### Mean nearest-neighbour distance and density of crystals that contain tellurium

This table gives calculated mean nearest-neighbour distance and density for 12 crystals that contain tellurium. The method is GFN1-xTB, and the calculations were done in tblite. The mean atomic mass is given for reference. It is derived from the formula, not computed.

| crystal | mean nearest-neighbour distance (Å) | mean atomic mass (u) | density (g/cm³) |
|---|---|---|---|
| Be4TeSe3 (P-43m) | 2.26 | 50.07 | 4.57 |
| Be2TeSe (P-4m2) | 2.30 | 56.15 | 4.83 |
| Be2TeSe (Cm) | 2.28 | 56.15 | 4.84 |
| Be4Te3Se (P-4m2) | 2.35 | 62.23 | 5.07 |
| BeTe (wurtzite) | 2.40 | 68.31 | 5.30 |
| Be4CdTe5 (I-4m2) | 2.45 | 78.65 | 5.52 |
| BeTe (NiAs type) | 2.61 | 68.31 | 6.38 |
| W2Mo2TeS7 (P3m1) | 2.45 | 75.97 | 7.25 |
| ZnPb3Te3Se (P4/mmm) | 3.00 | 143.59 | 8.53 |
| W4TeS7 (Cm) | 2.44 | 90.62 | 8.63 |
| W2Mo2TeSe7 (Pm) | 2.56 | 103.33 | 8.85 |
| Pb2TeSe (P4/mmm) | 3.05 | 155.24 | 9.11 |

At one end of the density column stands Pb2TeSe with 9.11 g/cm³. At the other end stands Be4TeSe3 with 4.57 g/cm³. Where the mean atomic mass is higher, the density is mostly higher too. Not every crystal fits. Be4CdTe5 has the higher mean atomic mass (78.65 u, against 68.31 u for BeTe (NiAs type)) but the lower density (5.52 g/cm³, against 6.38 g/cm³). On average, the atoms of Be4CdTe5 weigh more than those of BeTe (NiAs type). It is still the less dense of the two, since each of its atoms occupies 23.647 Å³, while those of BeTe (NiAs type) occupy 17.778 Å³. Taken as a group, the 7 crystals that contain beryllium have a mean density of 5.22 g/cm³. The remaining crystals have a mean of 8.47 g/cm³.

These are calculated crystals, and the calculations do not show that all of them can be made. Some have never existed outside of paper.